We calculated the Poisson's ratios of 10 crystals that contain magnesium with PET-MAD-S 1.6 in UPET, and the results are listed below. Keep in mind that the mean atomic mass column is taken from the formula, not from the calculations.

| crystal | structure | mean atomic mass (u) | Poisson's ratio |
|---|---|---|---|
| Mg2Pb | CdI2 type | 85 | 0.323 |
| Ba2MgWSe6 | Fm-3m | 96 | 0.312 |
| MgCdGe2P4 | I-4 | 51 | 0.290 |
| LaMg2 | cubic Laves | 63 | 0.250 |
| Mg5Se2S3 | R3m | 38 | 0.335 |
| Mg5HgTe4Se2 | P3m1 | 83 | 0.348 |
| Mg6Se5S | P3m1 | 48 | 0.340 |
| Mg3CdSeS3 | Amm2 | 45 | 0.348 |
| Mg3ZnSi4N8 | P1 | 23 | 0.237 |
| Cs2MgZnF6 | Fm-3m | 47 | 0.293 |

In this table, the mean atomic mass and the Poisson's ratio show no clear relation to each other. On average, the Poisson's ratio is 0.337 for the 5 crystals that contain selenium and 0.279 for the rest.